## Ionisation energy and electron affinity for a set of films that contain phosphorus

Below are calculated values of ionisation energy and electron affinity for 7 films that contain phosphorus. The calculations used RPBE in VASP 6.6.1. The crystal structures had been relaxed with PBEsol before these calculations.

| crystal | crystal structure | film | ionisation energy (eV) | electron affinity (eV) |
|---|---|---|---|---|
| Al2InAsP2(11-20) | P3m1 | 4.0 Å | 5.6 | 3.579 |
| Al2AsP(11-20) | R3m | 9.9 Å | 5.4 | 4.537 |
| AlIn2P2N(11-20) | P3m1 | 3.8 Å | 5.5 | 3.572 |
| GaBP2(11-20) | P3m1 | 3.5 Å | 5.5 | 4.192 |
| Nb2AsP(010) | Imm2 | 3.4 Å | 4.7 | 4.667 |
| PtP2(001) | Pa-3 | 5.7 Å | 5.3 | 4.754 |
| Al5As2P3(100) | Imm2 | 7.9 Å | 5.5 | 4.195 |

In this table, the electron affinity tends to be smaller where the ionisation energy is higher. Al2InAsP2(11-20) has a higher ionisation energy than AlIn2P2N(11-20), at 5.6 eV against 5.5 eV. Yet its electron affinity is larger, at 3.579 eV against 3.572 eV.

Split the table into the 4 crystals that contain aluminium and the rest. The mean ionisation energy is 5.5 eV for the first group and 5.2 eV for the second. The highest ionisation energy here is 5.6 eV, for Al2InAsP2(11-20). The lowest is 4.7 eV, for Nb2AsP(010).